The table below lists the surface energy and mean nearest-neighbour distance of 14 films with (110) faces, all calculated with PET-OMat-S in UPET.

| crystal | crystal structure | film | surface energy (J/m²) | mean nearest-neighbour distance (Å) |
|---|---|---|---|---|
| ZnSe(110) | zinc blende | 6.1 Å | 0.33 | 2.43 |
| CoSi(110) | CsCl type | 11.7 Å | 0.82 | 2.36 |
| BaLi4N2(110) | I4_1/amd | 6.8 Å | 1.06 | 2.02 |
| ZrHfNbN3(110) | I4mm | 6.7 Å | 1.15 | 2.20 |
| AlNiCu(110) | half-Heusler | 7.9 Å | 1.26 | 2.37 |
| AlCoCu(110) | half-Heusler | 5.8 Å | 1.32 | 2.36 |
| HfCo(110) | CsCl type | 4.5 Å | 1.51 | 2.50 |
| AlNi2Cu(110) | Pmm2 | 6.2 Å | 1.51 | 2.46 |
| Al2CuIr(110) | Cmme | 4.3 Å | 1.55 | 2.52 |
| Hf4NbC5(110) | I4/mmm | 4.6 Å | 1.68 | 2.20 |
| Cu(110) | fcc | 8.9 Å | 1.71 | 2.49 |
| SiO2(110) | I-42d | 8.8 Å | 1.89 | 1.60 |
| CoNi(110) | P4/mmm | 8.6 Å | 2.50 | 2.43 |
| HfC(110) | rock salt | 8.2 Å | 3.38 | 2.23 |

Looking at mean nearest-neighbour distance alone, Al2CuIr(110) leads with 2.52 Å, and SiO2(110) trails with 1.60 Å. Whatever connection there may be between surface energy and mean nearest-neighbour distance, it does not show up in these numbers.